Effective electron mass and band gap of crystals that contain hafnium

This table holds the effective electron mass and band gap that I calculated for 8 crystals that contain hafnium. The calculations were done with PBE in SIESTA 5.4.2. The crystal structures were relaxed beforehand with PBEsol.

<table>
<tr><th>crystal</th><th>electron mass (mₑ)</th><th>band gap (eV)</th></tr>
<tr><td>ZrHf3Se8 (P-42m)</td><td>0.4</td><td>0.4</td></tr>
<tr><td>HfS2 (Pca2_1)</td><td>0.8</td><td>1.1</td></tr>
<tr><td>ZrHfGeO6 (P3m1)</td><td>1.1</td><td>2.1</td></tr>
<tr><td>HfTiPb2O6 (R3m)</td><td>1.1</td><td>2.6</td></tr>
<tr><td>Ba3SrZr2Hf2O12 (I4mm)</td><td>0.5</td><td>3.3</td></tr>
<tr><td>BaSrHf2O6 (P4/mmm)</td><td>0.5</td><td>3.6</td></tr>
<tr><td>Zr3HfO8 (C2/c)</td><td>0.8</td><td>4.1</td></tr>
<tr><td>HfSiGeO6 (P2)</td><td>0.7</td><td>4.3</td></tr>
</table>

No clear connection between the effective electron mass and the band gap shows up in these results.

Band gaps calculated with PBE are usually smaller than measured ones.